Crystals that contain tellurium and their densities of states near the Fermi level

Below you'll find densities of states near the Fermi level for 15 crystals that contain tellurium. These are calculated values. I used VASP 6.6.1 with r2SCAN. Before these runs, the structures were relaxed with a different method, r2SCAN+rVV10. The mean atomic mass column comes straight from the formula, not from the calculations.

```
crystal,structure,DOS within 0.2 eV of the Fermi level (states/eV per atom),mean atomic mass (u)
NbTeSe,P6_3mc,0.98,99.83
Re2Te2SeS,P3m1,0.86,123.11
VTe2,CdI2 type,0.72,102.05
Ti2Te2C,I4/mmm,0.72,72.59
ReTe2,P6_3/mmc,0.70,147.14
Y4Te3,R-3m,0.59,105.49
ZrMoTe2Se2,Pm,0.54,100.05
SnTeSe,P6_3mc,0.51,108.43
ReSnTe4,P2/m,0.44,135.89
Ga2Ge2Te5,P-3m1,0.32,102.52
Cd3Te2Se,P-3m1,0.31,111.90
Ga2TeSe2,R3m,0.25,85.00
Sc2GeTe4,R3m,0.19,96.13
In2GeTe4,R-3m,0.19,116.10
CdSnTeSe,Pm,0.16,109.42
```

The highest density of states near the Fermi level in the table belongs to NbTeSe (0.98 states/eV per atom). The lowest belongs to CdSnTeSe (0.16 states/eV per atom). I looked for a relation between mean atomic mass and density of states near the Fermi level. In this table there isn't a clear one. SnTeSe and CdSnTeSe have nearly the same mean atomic mass, 108.43 u and 109.42 u. Their densities of states near the Fermi level differ clearly: 0.51 states/eV per atom against 0.16 states/eV per atom. Group the crystals by whether they contain germanium. The 3 that do have a mean density of states near the Fermi level of 0.23 states/eV per atom. The others come to 0.56 states/eV per atom.